Films that contain germanium and their calculated band gap and ionisation energy

Calculations with HSE06@PBE, carried out in GPAW 26.7.0, provide the band gap and ionisation energy of the 7 films that contain germanium listed in the table below. The calculations were performed on crystal structures that had first been relaxed with PBE.

| crystal | crystal structure | film | band gap (eV) | ionisation energy (eV) |
|---|---|---|---|---|
| Ge2SnTe2Se(11-20) | P3m1 | 8.4 Å | 1.08 | 5.01 |
| MgGeN2(11-20) | P3m1 | 8.1 Å | 1.86 | 5.85 |
| SiGe(100) | Pmma | 7.9 Å, H-capped | 1.89 | 4.96 |
| GeO2(001) | rutile | 7.3 Å | 1.99 | 8.48 |
| SiGe2Sn(110) | I-42d | 4.2 Å, H-capped | 2.43 | 5.35 |
| GeSnO4(001) | P2_1/c | 10.3 Å | 2.68 | 8.62 |
| LiGeBO4(100) | I-4 | 6.8 Å | 5.07 | 8.48 |

Among these crystals, the ionisation energy is highest for GeSnO4(001) (8.62 eV) and lowest for SiGe(100) (4.96 eV). A tendency can be observed for the band gap to be larger in crystals whose ionisation energy is higher, though not without exceptions. Compared with SiGe(100), Ge2SnTe2Se(11-20) has the higher ionisation energy (5.01 eV against 4.96 eV) and nevertheless the smaller band gap (1.08 eV against 1.89 eV), contrary to the tendency.